For 11 films with (001) faces, the surface energy and mean nearest-neighbour distance were calculated with PBE, using GPAW 26.7.0, and the results are collected in the following table.

```
crystal       crystal structure    film  surface energy (J/m²)  mean nearest-neighbour distance (Å)
NaF(001)              rock salt  11.7 Å                  0.265                                 2.34
Fe2MoB4(001)               Immm   6.3 Å                  2.374                                 1.95
WGe2(001)                I4/mmm  16.6 Å                  1.514                                 2.70
YN(001)               rock salt  14.7 Å                  0.987                                 2.38
S(001)                     Cmmm  12.9 Å                  0.071                                 2.37
MgZn(001)                  C2/m  13.8 Å                  0.731                                 2.77
GaSb(001)                  Pa-3  11.3 Å                  0.332                                 2.65
HfTi2N3(001)               Immm  18.5 Å                  2.618                                 2.13
MnGaGe(001)              P4/nmm   5.9 Å                  1.043                                 2.64
Fe(001)                     bcc   8.5 Å                  2.539                                 2.47
PtGe(001)                  Pnma   6.2 Å                  1.016                                 2.53
```

Of the crystals listed, MgZn(001) has the largest mean nearest-neighbour distance, 2.77 Å, and Fe2MoB4(001) the smallest, 1.95 Å. Sorting the crystals by surface energy gives no recognizable order in the mean nearest-neighbour distance.